We look at the elastic constant C12 and maximum zone-centre phonon frequency without LO shift of 18 crystals that contain sodium. The numbers are calculated, not measured. The method is LDA, and the program is VASP 6.6.1.

```
crystal           structure  C12 (GPa)  max. phonon at Γ, no LO shift (cm⁻¹)
Na2MgZn            P6_3/mmc       23.9                                212.37
NaInO2                 R-3m       83.2                                488.27
NaNbSeS               P-6m2       50.5                                417.66
NaPF4                  R-3m       91.5                                459.00
Na2Ca3Te4             P-43m       17.6                                232.52
NaCoO2                 R-3m      107.2                                596.79
Na2Cd3Te4             P-43m       27.4                                235.13
K3NaS2                Fd-3m       24.0                                213.81
Na2Zn3Te4             P-43m       30.6                                278.97
NaTaO3     cubic perovskite       76.4                                613.09
NaTi2BiO6              P4mm       85.3                                816.69
NaTaSeS               P-6m2       48.2                                386.80
Na3ICl2               P-6m2       19.0                                239.33
NaYSe2                 R-3m       26.6                                221.48
NaSbF4                 R-3m       61.4                                443.81
NaRhO2                 R-3m      105.0                                543.59
NaAsF4                 R-3m       76.7                                463.17
NaAlSeS                 R3m       29.6                                589.16
```

The elastic constant C12 is highest for NaCoO2 (107.2 GPa). It is lowest for Na2Ca3Te4 (17.6 GPa). The elastic constant C12 and the maximum zone-centre phonon frequency without LO shift tend to go together. A higher elastic constant C12 mostly comes with a higher maximum zone-centre phonon frequency without LO shift. Compare NaPF4 with NaTaO3. The elastic constant C12 of NaPF4 is higher, 91.5 GPa against 76.4 GPa. But the maximum zone-centre phonon frequency without LO shift of NaPF4 is lower, 459.00 cm⁻¹ against 613.09 cm⁻¹.